The data set covers 7 films that contain yttrium. For each of them it gives the ionisation energy, band gap, mean nearest-neighbour distance and surface energy, calculated with r2SCAN using VASP.

```
crystal        crystal structure    film  ionisation energy (eV)  band gap (eV)  mean nearest-neighbour distance (Å)  surface energy (J/m²)
YSc4N5(100)                 I4/m  10.8 Å                   3.630          0.718                                2.161                  1.752
YAlO3(11-20)                R-3c  10.6 Å                   6.801          4.747                                1.932                  1.530
Y2HfO5(001)                 Cmcm   5.4 Å                   4.155          3.013                                2.066                  1.506
Ba2YTaO6(110)              Fm-3m   8.9 Å                   5.466          2.672                                2.149                  1.498
PaYO4(110)              I4_1/amd   5.7 Å                   4.808          3.322                                2.175                  1.464
YN(001)                rock salt  17.2 Å                   3.341          0.584                                2.393                  1.139
YOF(100)                  P4/nmm   7.6 Å                   5.507          4.551                                2.191                  1.116
```

On the whole, band gap follows ionisation energy: where the ionisation energy is higher, the band gap tends to be larger. One exception is Ba2YTaO6(110): its ionisation energy is higher than that of Y2HfO5(001) (5.466 eV against 4.155 eV), yet its band gap is smaller, at 2.672 eV against 3.013 eV. At the top end of the band gap range stands YAlO3(11-20) with 4.747 eV. The bottom end is YN(001) with 0.584 eV. A close match in ionisation energy does not mean a close match in band gap. Ba2YTaO6(110) has 5.466 eV and YOF(100) 5.507 eV, yet the band gap is 2.672 eV for the one and 4.551 eV for the other.